### Table of net spin moments per atom for crystals that contain niobium

For 8 crystals that contain niobium, the table gives the net spin moments per atom as calculated in VASP at the HSEsol level. The geometries used here come from earlier relaxations with PBEsol. Unlike the other columns, the mean atomic mass is fixed by the formula alone.

| crystal | structure | mean atomic mass (u) | net moment per atom (μB) |
|---|---|---|---|
| TiNb2VSe8 | C2/m | 76 | 0.21 |
| NbCr2AlSe6 | R3 | 70 | 0.40 |
| Zr4NbCrN6 | P-3m1 | 49 | 0.19 |
| Sr2NbRuO6 | P4/mmm | 47 | 0.11 |
| Ti2Nb3CrN6 | P3m1 | 43 | 0.20 |
| Ti4NbCrN6 | P-3m1 | 35 | 0.16 |
| NbVO4 | Pmma | 35 | 0.33 |
| NbVO4 | I-4m2 | 35 | 0.33 |

The net spin moment per atom ranges from 0.11 μB for Sr2NbRuO6 to 0.40 μB for NbCr2AlSe6. The net spin moment per atom does not follow the mean atomic mass in any clear way here. Averaged over the 3 crystals that contain nitrogen, the net spin moment per atom is 0.18 μB. For the rest it is 0.28 μB.